**Calculated values for crystals of space group Cmcm: density and mean nearest-neighbour distance**

For 14 crystals of space group Cmcm, the density and mean nearest-neighbour distance were computed with UPET using PET-OMAD-S. The values are collected in the table below.

| crystal | density (g/cm³) | mean nearest-neighbour distance (Å) |
|---|---|---|
| NaMgVO4 | 3.2 | 1.8234 |
| MnAl6 | 3.4 | 2.4848 |
| YAlSi | 4.2 | 2.7199 |
| TiB | 4.7 | 2.0701 |
| AlAs | 4.7 | 2.6048 |
| Sn | 5.2 | 2.8219 |
| ZrTiSi | 5.3 | 2.6276 |
| Nb3N5 | 5.7 | 1.9844 |
| CdAgPO4 | 6.0 | 1.7595 |
| MgZnAg | 6.4 | 2.6244 |
| CuAgS | 6.4 | 2.3022 |
| SrRuO3 | 6.6 | 2.0892 |
| WO3 | 6.9 | 1.8167 |
| MgZn3Ag2 | 7.7 | 2.6156 |

Ordering the crystals by mean nearest-neighbour distance does not bring any clear order into their values of density. At the upper end of the mean nearest-neighbour distance values stands Sn with 2.8219 Å. The lower end is held by CdAgPO4, with 1.7595 Å.